**Calculated birefringence, maximum zone-centre phonon frequency without LO shift and band gap for crystals that contain lithium**

For 7 crystals that contain lithium we calculated the birefringence, maximum zone-centre phonon frequency without LO shift and band gap with r2SCAN+D4 in the unnamed code, and the results are gathered in the table below.

```
crystal,"birefringence, extraordinary less ordinary index","max. phonon at Γ, no LO shift (cm⁻¹)",band gap (eV)
LiInSe2 (I-42d),0.0722,355,2.1
LiMg2InS4 (I-42m),0.0264,376,3.3
LiH2N (I-4),0.0133,3511,3.9
Li2O (antifluorite),0.0000,551,5.8
Li3SI (R3),0.0000,483,4.1
Li4HN (I4_1/a),-0.1345,907,2.5
LiAlS2 (P6_3/mmc),-0.2758,682,2.4
```

The largest band gap in the table belongs to Li2O (5.8 eV), and the smallest to LiInSe2 (2.1 eV). Knowing the band gap of a crystal here does not tell you much about its maximum zone-centre phonon frequency without LO shift, since the two are not related in any obvious way.